### Crystals that contain lithium: maximum atomic spin moment, band gap and volume per atom

We run Quantum ESPRESSO 7.5 with PBEsol on 6 crystals that contain lithium and report their calculated maximum atomic spin moment, band gap and volume per atom in the table. The formula alone fixes the mean atomic mass, so the calculations do not affect it.

| crystal | mean atomic mass (u) | max. spin moment of an atom (μB) | band gap (eV) | volume per atom (Å³) |
|---|---|---|---|---|
| Li6CoCl8 (Fm-3m) | 25.61 | 2.47 | 0.00 | 17.187 |
| LiFeNO4 (Pnma) | 20.11 | 3.29 | 0.00 | 9.048 |
| Sr2LiRuO6 (I4/m) | 37.92 | 0.18 | 0.00 | 11.684 |
| Li2CrO2 (P-3m1) | 19.57 | 3.19 | 0.00 | 8.897 |
| LiCrO2 (R-3m) | 22.73 | 2.40 | 0.88 | 8.688 |
| Li2MnO3 (C2/m) | 19.47 | 2.41 | 1.43 | 8.107 |

Where the band gap is larger, the volume per atom is usually smaller. The volume per atom reaches its maximum for Li6CoCl8 (17.187 Å³) and its minimum for Li2MnO3 (8.107 Å³).